I calculated the formation energy, density and lattice parameter a of 13 crystals of space group R3 that contain oxygen with SevenNet-0+D3(BJ), using SevenNet 0.13.0, and collect the results in the table below.

```
crystal     formation energy (eV/atom)  density (g/cm³)   a (Å)
YGa2BiO6                        −2.200             7.52  5.4943
ZnCdP2O6                        −1.516             3.73  5.4836
KNaNb2O6                        −2.470             4.04  5.4436
GaIn3O6                         −1.722             6.95  5.4295
ZnPO3                           −1.564             3.31  5.3506
MgCdGeSnO6                      −1.881             6.11  5.2799
Sc3GaO6                         −3.211             4.44  5.2614
AlInO3                          −2.311             5.94  5.1908
Sc2AlGaO6                       −3.072             4.55  5.1360
AlGa2InO6                       −2.135             6.13  5.1095
MgCdGe2O6                       −1.896             5.89  5.0807
Al2GaInO6                       −2.430             5.68  5.0328
ZnCdSiGeO6                      −1.867             6.01  4.9850
```

Knowing the lattice parameter a of a crystal here gives no clear indication of its formation energy. Splitting the table, the 4 crystals that contain aluminium average 5.1173 Å in lattice parameter a, while the others average 5.3121 Å. I find a clear difference in formation energy between KNaNb2O6 and GaIn3O6, −2.470 eV/atom against −1.722 eV/atom, even though their lattice parameters a are close at 5.4436 Å and 5.4295 Å.